This table gathers transverse speed of sound, basal-plane thermal expansion coefficient at 300 K and elastic constant C12 for 10 crystals that contain hydrogen. All of them came from PET-OMAD-S calculations run in UPET.

| crystal | structure | transverse speed of sound (km/s) | basal-plane thermal expansion coefficient at 300 K (×10⁻⁶/K) | C12 (GPa) |
|---|---|---|---|---|
| MgH2 | rutile | 4.571 | 4.65 | 44.7 |
| CaGeBH | P3m1 | 4.364 | 21.34 | 19.6 |
| SrAlSiH | P3m1 | 3.529 | 6.05 | 41.1 |
| CaGaSiH | P3m1 | 3.323 | 5.37 | 43.9 |
| BaAlSiH | P3m1 | 3.053 | 7.61 | 33.3 |
| BaGaSiH | P3m1 | 2.710 | 7.51 | 29.9 |
| BaGaGeH | P3m1 | 2.324 | 8.12 | 28.2 |
| NaHF2 | R-3m | 2.310 | 48.87 | 14.9 |
| SrGaSnH | P3m1 | 2.256 | 13.99 | 28.7 |
| BaHI | P4/nmm | 1.732 | 16.58 | 20.5 |

Among these crystals, MgH2 had the highest elastic constant C12, at 44.7 GPa, and NaHF2 the lowest, at 14.9 GPa. The elastic constant C12 and the basal-plane thermal expansion coefficient at 300 K tended to move in opposite directions in this table. The tendency did not hold for BaAlSiH and BaGaSiH. Although BaAlSiH had the higher elastic constant C12, 33.3 GPa against 29.9 GPa, its basal-plane thermal expansion coefficient at 300 K was larger (7.61 ×10⁻⁶/K against 7.51 ×10⁻⁶/K). Among the 4 crystals that contain silicon, the elastic constant C12 averaged 37.0 GPa, against 26.1 GPa among the rest.